Values of effective hole mass, effective electron mass and band gap for 19 crystals of three elements. They were calculated in GPAW 26.7.0 with PBEsol+D3(BJ). Before these calculations, all structures had been relaxed with PBE+D3(BJ). Mean atomic mass comes from the formula alone, not from the calculations.

```
crystal   structure  hole mass (mₑ)  mean atomic mass (u)  electron mass (mₑ)  band gap (eV)
Sb3AsO6        P2_1           1.392                 53.62               1.145          2.872
MgCdCl4        C2/m           1.439                 46.42               0.434          3.747
CaB2I8        P-3m1           2.596                 97.90               0.392          1.260
Li4I3Cl        P3m1           1.075                 55.49               0.378          4.232
Sn3SeS5        P3m1           0.545                 66.16               0.354          0.712
ZnSnO2         P4mm           1.231                 54.02               0.328          1.392
CdHg3Cl8      P-42m           0.884                 83.15               0.326          1.700
Sn2SeS3        P3m1           0.591                 68.76               0.321          0.550
Sn4Se3S5       P3m1           0.509                 72.67               0.308          0.504
CdHg3Br8      P-42m           0.722                112.78               0.287          1.410
CdHg3I8       P-42m           0.531                144.12               0.197          1.164
Bi2SeS2          Pm           0.265                112.21               0.176          0.448
Ga3InS4        P3m1           0.340                 56.53               0.169          1.139
Bi2Te2S         R3m           0.152                141.04               0.134          0.523
Ga3Se2S          Cm           0.251                 66.53               0.133          0.948
Ga4Se3S          Pm           0.231                 68.48               0.124          0.854
In2SeS       P6_3mc           0.172                 85.17               0.094          0.470
In2SeS        P-6m2           0.146                 85.17               0.087          0.404
In3Se2S          Cm           0.123                 89.08               0.076          0.341
```

There is a tendency here. Crystals with a larger effective hole mass usually have a larger effective electron mass. An example that breaks the trend is CaB2I8, whose effective hole mass of 2.596 mₑ is larger than the 1.392 mₑ of Sb3AsO6, but whose effective electron mass of 0.392 mₑ is smaller than the 1.145 mₑ of Sb3AsO6. For effective hole mass, the top value is 2.596 mₑ, for CaB2I8. The bottom value is 0.123 mₑ, for In3Se2S.